## Crystals that contain bismuth: elastic constant C13, mean nearest-neighbour distance and transverse speed of sound

We run PBEsol calculations in SIESTA 5.4.2 on 8 crystals that contain bismuth and collect their elastic constant C13, mean nearest-neighbour distance and transverse speed of sound in the table below.

| crystal | structure | C13 (GPa) | mean nearest-neighbour distance (Å) | transverse speed of sound (km/s) |
|---|---|---|---|---|
| Li2MgBi | P4/mmm | 11.8 | 3.0802 | 2.42 |
| AlIn3Bi2P2 | R3m | 33.4 | 2.6561 | 1.72 |
| CaMg2Bi2 | P-3m1 | 21.8 | 3.0048 | 2.09 |
| MgGeBi2 | I-42d | 32.0 | 2.7938 | 1.36 |
| CuBiO2 | R-3m | 97.2 | 1.9577 | 1.56 |
| AlInBi2 | R3m | 24.0 | 2.8034 | 1.67 |
| Li3Bi | P6_3/mmc | 0.3 | 2.7596 | 2.17 |
| BiPS4 | I-4 | 32.3 | 2.2065 | 1.73 |

When the mean nearest-neighbour distance goes up, the elastic constant C13 mostly goes down. Compare CaMg2Bi2 with Li3Bi. With 3.0048 Å against 2.7596 Å, CaMg2Bi2 has the larger mean nearest-neighbour distance, yet its elastic constant C13 of 21.8 GPa comes out higher than the 0.3 GPa we find for Li3Bi. The elastic constant C13 runs from 0.3 GPa for Li3Bi up to 97.2 GPa for CuBiO2.